**Crystals of space group Pmmm: Fermi velocity and lattice parameter b**

Here you will find 9 crystals of space group Pmmm, each with its Fermi velocity and lattice parameter b as calculated in VASP 6.6.1 at the vdW-DF-cx level.

```
crystal   mean Fermi velocity (×10⁵ m/s)   b (Å)
FeCoNiPd                             3.5  3.5884
NiPdPtRu                             2.9  3.7758
MnFeCoNi                             2.5  3.4582
Ti2SiGe                              3.7  3.7670
NiPtRhRu                             2.8  3.7436
MnNiPtRu                             3.0  3.7437
NiPtIrRu                             2.9  3.7700
CoNiPtRu                             2.6  3.7009
FeCoNiPt                             3.6  3.6164
```

The Fermi velocity and the lattice parameter b vary largely independently of each other across the table. Of all the crystals listed, Ti2SiGe comes out with the highest Fermi velocity (3.7 ×10⁵ m/s), while MnFeCoNi has the lowest (2.5 ×10⁵ m/s). Splitting the table helps here: 5 crystals contain ruthenium, with a mean Fermi velocity of 2.8 ×10⁵ m/s, against 3.3 ×10⁵ m/s for the others.